For 10 point defects in crystals that contain aluminium, the density of states near the Fermi level and outward shift of the neighbours were calculated with r2SCAN+SOC, using the unnamed plane-wave code, and are given in the following table.

| crystal | crystal structure | defect | DOS within 0.4 eV of the Fermi level (states/eV per atom) | mean outward shift of neighbours (Å) |
|---|---|---|---|---|
| Sr3NbAl2O9 | P-3m1 | Nb-on-Al antisite, cell of 45 atoms | 0.24 | 0.045 |
| Ti4Al2WC3 | R3m | Al-on-W antisite, cell of 40 atoms | 0.34 | -0.006 |
| Al4Co2CuRu | I4/mmm | Cu-on-Ru antisite, cell of 32 atoms | 0.36 | 0.006 |
| Al3Rh2Ru | P4/mmm | Ru-on-Al antisite (14-fold site), cell of 24 atoms | 0.40 | 0.011 |
| Al2WMo5 | P-4m2 | W vacancy, cell of 31 atoms | 0.52 | -0.004 |
| Al3Ru4Mo | I4/mmm | Ru-on-Mo antisite, cell of 32 atoms | 0.54 | 0.003 |
| Zr3AlIn2 | P4/mmm | Al-on-Zr antisite (next to 8 In and 4 Zr), cell of 24 atoms | 0.56 | -0.007 |
| La3AlO | Pm-3m | La vacancy, cell of 39 atoms | 0.62 | -0.002 |
| Ti4Al5Ag | P4/mmm | Ti vacancy (site 2 of 2), cell of 39 atoms | 0.62 | -0.031 |
| AlRu | CsCl type | Al vacancy, cell of 31 atoms | 0.81 | -0.076 |

The density of states near the Fermi level ranges from 0.24 states/eV per atom for the Nb-on-Al antisite in Sr3NbAl2O9 to 0.81 states/eV per atom for the Al vacancy in AlRu. The outward shift of the neighbours and the density of states near the Fermi level tend to move in opposite directions across the table. An exception is the Ru-on-Mo antisite in Al3Ru4Mo compared with the Al-on-W antisite in Ti4Al2WC3. Although the Ru-on-Mo antisite in Al3Ru4Mo has the larger outward shift of the neighbours, 0.003 Å against -0.006 Å, its density of states near the Fermi level of 0.54 states/eV per atom is higher than the 0.34 states/eV per atom of the Al-on-W antisite in Ti4Al2WC3.